This section records the work function and density of states near the Fermi level calculated for 10 films that contain niobium. All values came from r2SCAN calculations carried out in GPAW. These calculations were based on structures that had earlier been relaxed with PBE.

| crystal | crystal structure | film | work function (eV) | DOS within 0.2 eV of the Fermi level (states/eV per atom) |
|---|---|---|---|---|
| Hf3Nb2C5(001) | – | 12 Å, Nb at the surface | 3.6 | 0.162 |
| NbC(001) | rock salt | 11.2 Å | 3.6 | 0.346 |
| Nb2AsP(100) | Imm2 | 10.2 Å | 4.7 | 0.526 |
| Ta2NbGe6(001) | C222 | 20.4 Å | 4.5 | 0.534 |
| TiNbAl6(010) | C2/m | 7.7 Å | 4.4 | 0.579 |
| TiNbGe2(010) | Cmmm | 9.5 Å | 3.8 | 0.618 |
| Nb2ReMo2(100) | – | 13 Å, Re at the surface | 4.5 | 0.673 |
| Nb2Mo3(100) | – | 13 Å, Mo at the surface | 4.0 | 0.717 |
| NbW(110) | Cmme | 9.2 Å | 4.0 | 0.920 |
| NbGe2(0001) | P6_222 | 6.8 Å | 4.3 | 0.951 |

Within this table, the density of states near the Fermi level showed no consistent dependence on the work function.